Here we look at 12 crystals of space group P4/mmm that contain oxygen. Their Young's modulus, Poisson's ratio and Debye temperature were calculated in MACE with MACE-MPA-0, and the table below shows the results.

| crystal | Young's modulus (GPa) | Poisson's ratio | elastic Debye temperature (K) |
|---|---|---|---|
| SrZnO2 | 147.6 | 0.2706 | 448.5 |
| Ba2SrRu3O9 | 159.2 | 0.3367 | 418.4 |
| KYNb2O6 | 171.0 | 0.3391 | 497.9 |
| LiYHf2O6 | 177.6 | 0.3233 | 441.4 |
| SrCaNb2O6 | 181.9 | 0.3329 | 515.4 |
| Ba3ZrNb2O9 | 195.0 | 0.2891 | 470.6 |
| Ba2LuTaO6 | 207.3 | 0.2502 | 431.2 |
| Ba2TaGaO6 | 213.2 | 0.2475 | 465.8 |
| Ba3HfSn2O9 | 216.4 | 0.2444 | 464.9 |
| Ba2CaHf3O9 | 225.9 | 0.2683 | 465.4 |
| Ba2NbAlO6 | 227.7 | 0.2363 | 540.9 |
| HfAl2PbO6 | 255.6 | 0.2490 | 524.8 |

The Young's modulus ranges from 147.6 GPa for SrZnO2 up to 255.6 GPa for HfAl2PbO6. Crystals with a higher Young's modulus tend to have a lower Poisson's ratio. You can see an exception in SrCaNb2O6 and SrZnO2: SrCaNb2O6 has the higher Young's modulus of the two, 181.9 GPa compared with 147.6 GPa, and still its Poisson's ratio (0.3329) is higher than that of SrZnO2 (0.2706). If we split the table into the 3 crystals that contain strontium and the remaining ones, the mean Young's modulus is 162.9 GPa for the first group and 210.0 GPa for the second.